# Table of defect formation energy, maximum shift of a host atom and outward shift of the neighbours for point defects in crystals that contain tellurium

Below are defect formation energy, maximum shift of a host atom and outward shift of the neighbours for 14 point defects in crystals that contain tellurium. They come from calculations with r2SCAN, carried out in the unnamed plane-wave code.

| crystal | crystal structure | defect | defect formation energy (eV) | max. shift of a host atom (Å) | mean outward shift of neighbours (Å) |
|---|---|---|---|---|---|
| MgZn6Te7 | R3m | Te-on-Zn antisite (site 6 of 6), cell of 42 atoms | 2.906 | 0.48 | 0.32 |
| Zr2TiTe6 | – | Zr-on-Te antisite (next to 2 Ti and 1 Zr), sheet, cell of 27 atoms | 2.673 | 0.42 | 0.26 |
| Ag2HgSiTe2Se2 | C2 | Se-on-Si antisite, cell of 32 atoms | 2.198 | 0.49 | 0.23 |
| MoTeSe | – | Te vacancy (site 2 of 2), sheet, cell of 35 atoms | 1.663 | 0.18 | 0.13 |
| Hf2Te3S3 | – | Te-on-S antisite (site 3 of 3), sheet, cell of 32 atoms | 1.095 | 0.29 | 0.12 |
| Pb3TeSeS | P3m1 | Se-on-Pb antisite (next to 3 S and 3 Se), cell of 24 atoms | 2.533 | 0.19 | 0.06 |
| In4Te3 | R-3m | In-on-Te antisite (site 2 of 2), cell of 28 atoms | 1.549 | 0.24 | −0.02 |
| TaTeS | F-43m | S vacancy, cell of 23 atoms | 3.735 | 0.14 | −0.06 |
| Mg2Zn4Te5Se | P3m1 | Te vacancy (site 4 of 5), cell of 35 atoms | 3.497 | 1.14 | −0.09 |
| Mg2Cd2Te3Se | Pmmm | Se-on-Te antisite (next to 2 Cd and 4 Mg), cell of 32 atoms | −0.506 | 0.40 | −0.15 |
| La5AgTe8 | I-4 | Ag-on-Te antisite (site 1 of 2), cell of 28 atoms | 2.801 | 1.33 | −0.15 |
| Zn5Te3S2 | R3m | Zn-on-Te antisite (site 3 of 3), cell of 30 atoms | 3.416 | 0.79 | −0.19 |
| GaInTe2 | P4/mmm | Ga-on-Te antisite (next to 4 Ga and 2 In), cell of 32 atoms | 1.074 | 0.50 | −0.24 |
| CdAg2GeTe4 | I-4 | Ag vacancy (site 1 of 2), cell of 31 atoms | 0.658 | 0.28 | −0.25 |

The maximum shift of a host atom is largest for the Ag-on-Te antisite in La5AgTe8, with 1.33 Å, and smallest for the S vacancy in TaTeS, with 0.14 Å. Outward shift of the neighbours and maximum shift of a host atom do not appear to be connected in any clear way here. Averaged over the 3 crystals that contain zinc, the maximum shift of a host atom is 0.80 Å. For the rest it is 0.41 Å.

Here the defects carry no charge, and the energies assume that atoms are exchanged with the pure elements.